### Calculated band gap and mean nearest-neighbour distance of films that contain aluminium

This table reports calculated band gap and mean nearest-neighbour distance for 8 films that contain aluminium. The calculations were made with r2SCAN+rVV10 in the unnamed plane-wave code.

```
crystal          crystal structure                     film  band gap (eV)  mean nearest-neighbour distance (Å)
Al6CoAg(010)                     –  12 Å, Co at the surface          0.000                                 2.57
Nb2Al3Cu(10-10)           P6_3/mmc                    4.4 Å          0.000                                 2.56
AlCu3Sn2(10-10)                  –  11 Å, Al at the surface          0.000                                 2.52
SrAlGaSe4(101)              P4/nbm                   12.0 Å          2.307                                 2.46
Al3NiPt(11-20)                P3m1                    6.2 Å          0.000                                 2.44
Al4As3P(10-10)                   –   14 Å, P at the surface          1.931                                 2.39
Mg2AlAgS4(100)               I-42m                    8.5 Å          1.938                                 2.29
ScAl2InO6(010)              P2_1/c                   10.3 Å          2.636                                 1.84
```

Where one crystal has a larger band gap than another, its mean nearest-neighbour distance is in most cases smaller. Compared with Al4As3P(10-10), SrAlGaSe4(101) has a larger band gap, 2.307 eV against 1.931 eV. Its mean nearest-neighbour distance, however, is larger: 2.46 Å for SrAlGaSe4(101) and 2.39 Å for Al4As3P(10-10).